### Calculated minimum direct gaps for crystals that contain magnesium

Minimum direct gaps were calculated for 8 crystals that contain magnesium with LDA in Elk and are collected below. Before the runs, all structures had been relaxed with PBEsol. Note on mean atomic mass: derived from the formula only.

| crystal | mean atomic mass (u) | minimum direct gap (eV) |
|---|---|---|
| MgPb2S3 (P-3m1) | 89.15 | 0.7 |
| MgGeSeS (R3m) | 51.99 | 1.1 |
| MgPbSeS (P3m1) | 85.63 | 1.7 |
| Ca2MgSe3 (Immm) | 56.90 | 2.4 |
| Mg2SeS (R-3m) | 39.91 | 2.6 |
| MgZnO2 (P4/mmm) | 30.42 | 2.9 |
| Ca2MgS3 (Immm) | 33.44 | 3.0 |
| Ca2MgO3 (Immm) | 25.41 | 4.2 |

Ca2MgO3 has the largest minimum direct gap in the table, 4.2 eV. MgPb2S3 has the smallest, 0.7 eV. Crystals with a larger minimum direct gap mostly have a lower mean atomic mass. MgPbSeS and MgGeSeS go against the trend. Minimum direct gap: 1.7 eV and 1.1 eV. Mean atomic mass: 85.63 u and 51.99 u, so the mean atomic mass of MgPbSeS is higher. Group series Ca2MgO3 4.2 eV, Ca2MgS3 3.0 eV, Ca2MgSe3 2.4 eV: minimum direct gap goes down at each step.